## Calculated mean nearest-neighbour distance and density for crystals that contain platinum

The table lists mean nearest-neighbour distance and density for 14 crystals that contain platinum, calculated with PBEsol in GPAW. The mean atomic mass depends only on the formula of a crystal and is therefore not part of the calculated results. These results do not tell us whether all of the crystals can be made. Some of them exist only on paper.

```
crystal            mean nearest-neighbour distance (Å)  mean atomic mass (u)  density (g/cm³)
PtIr5W6 (Pmm2)                                   2.708                188.27             21.2
PtGe (P2_13)                                     2.566                133.86             13.8
Zn3Ga2Pt3 (Pmm2)                                 2.635                115.10             13.2
PtO2 (Pnnm)                                      2.000                 75.69             11.8
PtSe (P4_2/m)                                    2.430                137.03             11.7
PdPt3Si4 (Pm)                                    2.428                100.50             11.2
Al3CuPtIr (P4mm)                                 2.594                 88.63             10.8
CoPtSiGe (Pmc2_1)                                2.315                 88.68             10.7
CuPtTeS (I-4m2)                                  2.475                104.57              9.8
Co3PtSiGe3 (Pm)                                  2.331                 77.23              9.6
PdPt3Se8 (R-3)                                   2.532                110.29              9.5
Al2CoPt (Pmc2_1)                                 2.442                 76.99              9.4
Ni5PtSi3 (Amm2)                                  2.299                 63.64              9.2
V2NiPtSi2 (R3m)                                  2.362                 68.64              7.8
```

Among these crystals, PtIr5W6 has the largest mean nearest-neighbour distance, 2.708 Å, and PtO2 has the smallest, 2.000 Å. There is a general tendency for a larger mean nearest-neighbour distance to go with a higher mean atomic mass. A departure from this pattern is seen for Al3CuPtIr and PtSe. Their mean nearest-neighbour distances are 2.594 Å and 2.430 Å, so Al3CuPtIr has the larger mean nearest-neighbour distance, but the mean atomic masses are 88.63 u and 137.03 u, so the mean atomic mass of Al3CuPtIr is lower. With mean nearest-neighbour distances of 2.430 Å and 2.442 Å, PtSe and Al2CoPt are almost alike in this respect, but the mean atomic mass is 137.03 u for PtSe and 76.99 u for Al2CoPt.